## Crystals that contain silver: maximum atomic spin moment, density of states near the Fermi level and degree of spin polarisation near the Fermi level

The table below lists the maximum atomic spin moment, density of states near the Fermi level and degree of spin polarisation near the Fermi level of 12 crystals that contain silver, calculated with LDA in FLEUR MaX-R8.1. All calculations use structures relaxed beforehand with PBEsol. From the formula alone follows the mean atomic mass, so this column is not a calculated result.

```
crystal,structure,max. spin moment of an atom (μB),DOS within 0.2 eV of the Fermi level (states/eV per atom),degree of spin polarisation (%),mean atomic mass (u)
EuAgSb,P6_3/mmc,6.75,1.687,96,127.2
GdAgGe,P-62m,6.93,0.180,16,112.6
CoAgMo6,Pm-3,0.11,1.231,4,92.8
CoAg,NiAs type,1.71,1.290,76,83.4
CoNi2Ag3,Cm,1.66,1.585,76,83.3
NiAg,R-3m,0.27,1.000,43,83.3
Fe6AgPt,P4/mmm,2.52,1.276,26,79.8
MnAg2Si,Heusler,3.56,0.381,30,74.7
MnNiAgGe,F-43m,3.47,0.494,5,73.5
MnFeAgGe,F-43m,3.06,0.805,20,72.8
Al2CoAg,P4mm,0.59,0.557,22,55.2
Al2CoAg,P4/mmm,0.31,0.480,3,55.2
```

Of all entries, EuAgSb has the highest density of states near the Fermi level (1.687 states/eV per atom) and GdAgGe the lowest (0.180 states/eV per atom). Where the density of states near the Fermi level is higher, the degree of spin polarisation near the Fermi level is in most cases higher too. Compared with MnAg2Si, CoAgMo6 has the higher density of states near the Fermi level (1.231 states/eV per atom against 0.381 states/eV per atom), but its degree of spin polarisation near the Fermi level, 4 %, is lower than the 30 % of MnAg2Si. With almost equal density of states near the Fermi level, 1.290 states/eV per atom for CoAg and 1.276 states/eV per atom for Fe6AgPt, the two differ clearly in degree of spin polarisation near the Fermi level: 76 % against 26 %.